## Table of mean nearest-neighbour distance and band gap for crystals of space group I4mm

The table below lists mean nearest-neighbour distance and band gap for 10 crystals of space group I4mm, calculated with PBE in the unnamed code.

```
crystal     mean nearest-neighbour distance (Å)  band gap (eV)
BaTi2PbO6                                2.0189           2.17
TiWO5                                    1.8558           0.75
VSiGe                                    2.6021           0.00
ZrWO5                                    1.8792           1.44
HfMoO5                                   1.8673           1.01
BaPtSb3                                  2.9098           0.00
ZrTiCrN3                                 2.0551           0.00
HfWO5                                    1.8753           1.60
ZrTi3CrN5                                2.0749           0.00
Zr3HfSi4S4                               2.6087           0.00
```

Replacing one element by the next heavier one in its group raises band gap each time: TiWO5 0.75 eV, ZrWO5 1.44 eV, HfWO5 1.60 eV. Band gap generally runs against mean nearest-neighbour distance: crystals whose mean nearest-neighbour distance is larger mostly have a smaller band gap.

The tendency does not hold for BaTi2PbO6 and TiWO5. With mean nearest-neighbour distance values of 2.0189 Å and 1.8558 Å, the band gap of BaTi2PbO6 is larger: 2.17 eV against 0.75 eV. The 5 entries that contain oxygen have an average band gap of 1.39 eV, compared with 0.00 eV for all other entries.